Table of longitudinal speed of sound, density and transverse speed of sound for crystals of space group P-62m that contain silicon

Below are MACE-MPA-0 values of longitudinal speed of sound, density and transverse speed of sound for 11 crystals of space group P-62m that contain silicon, all calculated with MACE 0.3.16.

| crystal | longitudinal speed of sound (km/s) | density (g/cm³) | transverse speed of sound (km/s) |
|---|---|---|---|
| Pt6SiGe2 | 3.9 | 16.1 | 1.423 |
| Pd6SiGe2 | 4.8 | 9.9 | 2.253 |
| Ti3Co3Si2Pb | 5.1 | 7.3 | 2.467 |
| HfRhSi | 5.3 | 10.8 | 2.833 |
| Ti3Co3Si2Sn | 6.3 | 6.4 | 3.253 |
| Sc10Si3Ge3 | 6.5 | 3.9 | 4.078 |
| Ti3Co3Si2Ge | 6.7 | 6.2 | 3.494 |
| Ti3V3Si2Ge | 6.8 | 5.4 | 3.845 |
| TiNiSi | 6.9 | 5.7 | 3.713 |
| Ti6SiGe2 | 7.0 | 5.3 | 3.882 |
| CoMoSi | 7.0 | 8.2 | 3.644 |

The highest density in the table belongs to Pt6SiGe2 (16.1 g/cm³), the lowest density to Sc10Si3Ge3 (3.9 g/cm³). A higher density mostly goes with a lower transverse speed of sound, though not in every case.

Exceptions exist. One is CoMoSi, whose density of 8.2 g/cm³ is higher than the 6.4 g/cm³ of Ti3Co3Si2Sn, while its transverse speed of sound of 3.644 km/s is higher than the 3.253 km/s of Ti3Co3Si2Sn. The 6 crystals that contain titanium have a mean density of 6.0 g/cm³, the others one of 9.8 g/cm³.